### Computed lattice parameter a, band gap on the k-point mesh and formation energy of crystals of space group Im-3 that contain oxygen

I ran PBE+U calculations in VASP for 11 crystals of space group Im-3 that contain oxygen, and the table gives their lattice parameter a, band gap on the k-point mesh and formation energy. A gap below 0.1 eV counts as zero.

```json
[
  {"crystal": "NaMn7O12", "a (Å)": 7.43, "gap on the k-point mesh (eV)": 0.0, "formation energy (eV/atom)": -1.95},
  {"crystal": "SrMn4Ni3O12", "a (Å)": 7.40, "gap on the k-point mesh (eV)": 0.0, "formation energy (eV/atom)": -1.75},
  {"crystal": "MnNi7O12", "a (Å)": 7.26, "gap on the k-point mesh (eV)": 0.0, "formation energy (eV/atom)": -0.94},
  {"crystal": "TbCo4Ni3O12", "a (Å)": 7.27, "gap on the k-point mesh (eV)": 0.0, "formation energy (eV/atom)": -1.48},
  {"crystal": "YFe4Co3O12", "a (Å)": 7.46, "gap on the k-point mesh (eV)": 0.4, "formation energy (eV/atom)": -1.77},
  {"crystal": "ErCr7O12", "a (Å)": 7.48, "gap on the k-point mesh (eV)": 0.6, "formation energy (eV/atom)": -2.39},
  {"crystal": "MgCo3Sn4O12", "a (Å)": 7.78, "gap on the k-point mesh (eV)": 0.8, "formation energy (eV/atom)": -1.80},
  {"crystal": "SrCo3Sn4O12", "a (Å)": 7.84, "gap on the k-point mesh (eV)": 0.9, "formation energy (eV/atom)": -1.95},
  {"crystal": "CaCo3Sn4O12", "a (Å)": 7.81, "gap on the k-point mesh (eV)": 1.0, "formation energy (eV/atom)": -1.94},
  {"crystal": "CdNi3Sn4O12", "a (Å)": 7.79, "gap on the k-point mesh (eV)": 1.0, "formation energy (eV/atom)": -1.66},
  {"crystal": "LaFe7O12", "a (Å)": 7.58, "gap on the k-point mesh (eV)": 1.1, "formation energy (eV/atom)": -1.88}
]
```

Where the lattice parameter a is larger, the band gap on the k-point mesh is mostly larger too. The tendency does not hold for SrCo3Sn4O12 and LaFe7O12. With 7.84 Å against 7.58 Å, SrCo3Sn4O12 has the larger lattice parameter a, but its band gap on the k-point mesh, 0.9 eV, is smaller than that of LaFe7O12, 1.1 eV.